Crystals of space group Pmmm: formation energy and net spin moment per atom

The table gives formation energy and net spin moment per atom for 9 crystals of space group Pmmm, calculated with PBE+U in VASP 6.6.1. The mean atomic masses are fixed by the formulas and were not calculated.

```
crystal,formation energy (eV/atom),net moment per atom (μB),mean atomic mass (u)
CsSc2VF10,-3.83,0.00,33.12
Ba3CaV4O12,-2.86,0.20,42.39
Sr2LuMn3O7,-2.67,1.00,48.23
Ca2YMn3O7,-2.61,1.00,34.30
Ba3SrCr4O12,-2.53,0.40,44.98
Ba2LaNi3O7,-2.22,0.39,53.97
Sr3Mn4CdO8,-2.15,1.10,45.19
SrCaNi2O4,-2.02,0.00,38.63
Gd2Al5Ag5,-0.33,0.00,82.40
```

Mean net spin moment per atom: 1.03 μB for the 3 crystals that contain manganese, 0.17 μB for the others. Net spin moment per atom and mean atomic mass show no clear relation in this table.